Crystals of space group I4mm, calculated effective electron mass, mean nearest-neighbour distance and band gap

For 6 crystals of space group I4mm, the effective electron mass, mean nearest-neighbour distance and band gap were calculated at the PBEsol level in VASP. The results are tabulated below. Unlike the other columns, the mean atomic mass came directly from the composition.

```json
[
  {"crystal": "LaMgInO4", "electron mass (mₑ)": 0.271, "mean nearest-neighbour distance (Å)": 2.010, "mean atomic mass (u)": 48.9, "band gap (eV)": 1.498},
  {"crystal": "CaLaScO4", "electron mass (mₑ)": 0.688, "mean nearest-neighbour distance (Å)": 2.022, "mean atomic mass (u)": 41.1, "band gap (eV)": 2.350},
  {"crystal": "Mg2ZnSnO4", "electron mass (mₑ)": 0.308, "mean nearest-neighbour distance (Å)": 2.073, "mean atomic mass (u)": 37.1, "band gap (eV)": 1.565},
  {"crystal": "Sr3ZrTiO7", "electron mass (mₑ)": 0.662, "mean nearest-neighbour distance (Å)": 2.127, "mean atomic mass (u)": 42.8, "band gap (eV)": 1.831},
  {"crystal": "LuScGaN3", "electron mass (mₑ)": 0.235, "mean nearest-neighbour distance (Å)": 2.145, "mean atomic mass (u)": 55.3, "band gap (eV)": 0.455},
  {"crystal": "Sr3ZrHfO7", "electron mass (mₑ)": 0.518, "mean nearest-neighbour distance (Å)": 2.182, "mean atomic mass (u)": 53.7, "band gap (eV)": 3.271}
]
```

Crystals with a larger band gap generally had a larger effective electron mass as well. Sr3ZrHfO7 and CaLaScO4 went against this trend. Sr3ZrHfO7 had the larger band gap of the two (3.271 eV against 2.350 eV), yet its effective electron mass was smaller: 0.518 mₑ against 0.688 mₑ. The band gap ranged from 0.455 eV for LuScGaN3 to 3.271 eV for Sr3ZrHfO7. The PBEsol band gaps were expected to be somewhat smaller than measured ones, as is usual for this method.